**Crystals of three elements and their density of states near the Fermi level, volume per atom and density**

The following table gives the density of states near the Fermi level, volume per atom and density for 9 crystals of three elements. Every entry is the result of a PBEsol calculation performed with VASP.

```
crystal            DOS within 0.2 eV of the Fermi level (states/eV per atom)  volume per atom (Å³)  density (g/cm³)
BaAl2In2 (Imm2)                                                        0.272                  26.0             5.38
Y3TlP4 (Pm-3m)                                                         0.247                  22.3             5.53
CoAg2Sn (P4/nmm)                                                       0.471                  16.0            10.22
MnAg2Si (Heusler)                                                      0.337                  15.4             8.05
TiPt4Si3 (Pm)                                                          0.354                  15.4            12.31
LiTiS2 (P-3m1)                                                         0.490                  15.3             3.24
NbCu2Ir (P4/mmm)                                                       0.952                  13.7            12.46
AlCuRh (Fmmm)                                                          0.608                  13.5             7.93
MnCoF4 (Cmmm)                                                          0.488                  12.0             4.37
```

Of the crystals in the table, BaAl2In2 has the largest volume per atom, 26.0 Å³, and MnCoF4 the smallest, 12.0 Å³. On the whole, crystals with a higher density of states near the Fermi level have a smaller volume per atom, although there are exceptions. Consider NbCu2Ir and MnCoF4. The density of states near the Fermi level is 0.952 states/eV per atom for NbCu2Ir and 0.488 states/eV per atom for MnCoF4, so NbCu2Ir has the higher density of states near the Fermi level. Its volume per atom, however, is larger: 13.7 Å³, as against 12.0 Å³.